The formation energy, Young's modulus, Poisson's ratio and maximum zone-centre phonon frequency without LO shift given here for 15 crystals of space group I-42m are calculated values, obtained with PET-OMAD-S in UPET.

| crystal | formation energy (eV/atom) | Young's modulus (GPa) | Poisson's ratio | max. phonon at Γ, no LO shift (cm⁻¹) |
|---|---|---|---|---|
| Mg2GaAgTe4 | −0.506 | 38.9 | 0.33 | 257.3 |
| GaCd2AgSe4 | −0.484 | 46.7 | 0.35 | 231.2 |
| Al4As3P | −0.464 | 95.3 | 0.28 | 401.1 |
| MgAg2SnSe4 | −0.440 | 38.6 | 0.37 | 274.6 |
| ZnCu2PbS4 | −0.384 | 65.6 | 0.34 | 309.6 |
| Al4SbAs2P | −0.370 | 91.4 | 0.27 | 404.0 |
| CaCu2SiTe4 | −0.342 | 19.1 | 0.43 | 355.7 |
| Ga3InP4 | −0.342 | 99.1 | 0.28 | 370.4 |
| Cu2HgSiSe4 | −0.280 | 61.7 | 0.35 | 401.3 |
| Ga4SbAs2P | −0.272 | 96.3 | 0.25 | 347.3 |
| Ga4SbAs3 | −0.252 | 91.6 | 0.24 | 251.8 |
| In4AsP3 | −0.200 | 77.8 | 0.29 | 327.5 |
| Ga4SbPN2 | −0.073 | 129.1 | 0.28 | 477.3 |
| Ga4Bi2SbP | −0.059 | 63.4 | 0.29 | 314.1 |
| Cu3SbTe4 | −0.001 | 46.5 | 0.36 | 187.0 |

Values of Young's modulus extend from 19.1 GPa, calculated for CaCu2SiTe4, up to 129.1 GPa, calculated for Ga4SbPN2. Crystals with a higher Poisson's ratio tend to have a lower Young's modulus. An exception is formed by Ga4SbPN2 and Ga4SbAs3: Ga4SbPN2 has the higher Poisson's ratio (0.28 against 0.24), yet its Young's modulus is higher (129.1 GPa against 91.6 GPa). A similar exception is presented by Cu2HgSiSe4 in comparison with Mg2GaAgTe4. Although a higher Poisson's ratio is computed for Cu2HgSiSe4 (0.35, against 0.33 for Mg2GaAgTe4), a Young's modulus of 61.7 GPa is obtained, which is higher than the value of 38.9 GPa for Mg2GaAgTe4. The mean Young's modulus is 34.8 GPa among the 3 crystals that contain tellurium and 79.7 GPa among the others.